Here are 7 crystals that contain tungsten. The volume per atom, Fermi velocity and formation energy in each row come from r2SCAN calculations run in VASP.

```
crystal,volume per atom (Å³),mean Fermi velocity (×10⁵ m/s),formation energy (eV/atom)
Al2W (antifluorite),18.653,4.2,0.7026
WAs (wurtzite),17.330,3.7,0.5041
WMoSiGe (Pmm2),15.366,4.3,-0.0140
TaW3 (Fm-3m),16.183,7.9,-0.0831
NbW (Cmme),16.834,6.0,-0.0366
Ag3W (Cu3Au type),16.996,1.8,1.0672
AlRhRuW (P4mm),13.992,5.4,-0.4985
```

Crystals with a larger volume per atom mostly have a higher formation energy too. Compare Al2W and Ag3W. The volume per atom of Al2W is larger, 18.653 Å³ against 16.996 Å³, but its formation energy is lower: 0.7026 eV/atom against 1.0672 eV/atom. The volume per atom ranges from 13.992 Å³ for AlRhRuW up to 18.653 Å³ for Al2W. Same volume per atom within a small margin, 16.834 Å³ for NbW and 16.996 Å³ for Ag3W, but a clear gap in formation energy: -0.0366 eV/atom and 1.0672 eV/atom.